**Effective hole mass, effective electron mass and mean nearest-neighbour distance for a set of crystals that contain gold**

For 6 crystals that contain gold, the table gives effective hole mass, effective electron mass and mean nearest-neighbour distance. The values come from r2SCAN calculations that I run in VASP.

| crystal | structure | hole mass (mₑ) | electron mass (mₑ) | mean nearest-neighbour distance (Å) |
|---|---|---|---|---|
| Na3AuO | Pm-3m | 0.8 | 0.27 | 2.4560 |
| Au3N | ReO3 type | 0.2 | 0.33 | 2.1419 |
| RbAuI3 | C2/m | 0.5 | 0.33 | 2.8635 |
| Au5Cl4F | I4/mmm | 1.8 | 0.44 | 2.2791 |
| Al4Ag3AuO8 | Imm2 | 0.5 | 0.59 | 1.9580 |
| Au2PbO4 | I4_1/a | 2.1 | 1.09 | 2.1027 |

I see a tendency for the mean nearest-neighbour distance to be smaller in crystals whose effective electron mass is larger. Compare RbAuI3 with Na3AuO. The effective electron mass is 0.33 mₑ for RbAuI3 and 0.27 mₑ for Na3AuO. The mean nearest-neighbour distance is 2.8635 Å and 2.4560 Å. So RbAuI3 has the larger effective electron mass and yet the larger mean nearest-neighbour distance.